The band gaps of crystals that contain phosphorus

Below are calculated values of the band gaps for 6 crystals that contain phosphorus. The method is PBE+D3, and the program is Quantum ESPRESSO. These calculations start from structures relaxed with r2SCAN. Unlike the other columns, the mean atomic mass comes from the formula alone.

| crystal | structure | band gap (eV) | mean atomic mass (u) |
|---|---|---|---|
| In3SbP2 | Imm2 | 0.00 | 88 |
| In5Sb2P3 | Cm | 0.00 | 91 |
| In3AsP2 | Imm2 | 0.22 | 80 |
| AlB3AsPN2 | Cm | 0.26 | 24 |
| Al3In2Sb2P3 | Cm | 0.92 | 65 |
| AlB3P2N2 | Imm2 | 0.96 | 19 |

As a tendency, the band gap is smaller in crystals whose mean atomic mass is higher. This does not hold for every pair. Al3In2Sb2P3 does not fit the pattern when set beside AlB3AsPN2. Its mean atomic mass is higher (65 u against 24 u). Its band gap is larger (0.92 eV against 0.26 eV). If only the 3 crystals that contain aluminium are counted, the mean band gap is 0.71 eV. The other crystals give a mean of 0.07 eV.